We list below the defect formation energy and density of states near the Fermi level of 7 point defects in crystals that contain arsenic. None of these numbers is measured: all come from LDA calculations run in Quantum ESPRESSO.

| crystal | crystal structure | defect | defect formation energy (eV) | DOS within 0.4 eV of the Fermi level (states/eV per atom) |
|---|---|---|---|---|
| Ga3SbAsP | P3m1 | Li interstitial, cell of 25 atoms | 0.0 | 0.149 |
| Ga3InAs2N2 | Amm2 | Ga vacancy (site 1 of 2), cell of 31 atoms | 0.5 | 0.155 |
| ZnSiAsP | R3m | As-on-Zn antisite, cell of 28 atoms | 2.0 | 0.176 |
| PdAs2 | Pa-3 | Pd-on-As antisite, cell of 24 atoms | 1.0 | 0.283 |
| In2Pt10AsP | Pmmm | P-on-In antisite, cell of 28 atoms | 2.1 | 0.319 |
| Sc2ZrAs2Se2 | Pmmm | Sc-on-Se antisite (next to 2 Sc and 2 Zr), cell of 28 atoms | -0.9 | 0.328 |
| ZrAs | rock salt | As vacancy, cell of 31 atoms | 0.5 | 0.507 |

The density of states near the Fermi level is highest for the As vacancy in ZrAs, at 0.507 states/eV per atom, and lowest for the Li interstitial in Ga3SbAsP, at 0.149 states/eV per atom. The defect formation energy and the density of states near the Fermi level do not appear to be related in any clear way here. We consider neutral defects only, with energies for atoms exchanged with the pure elements.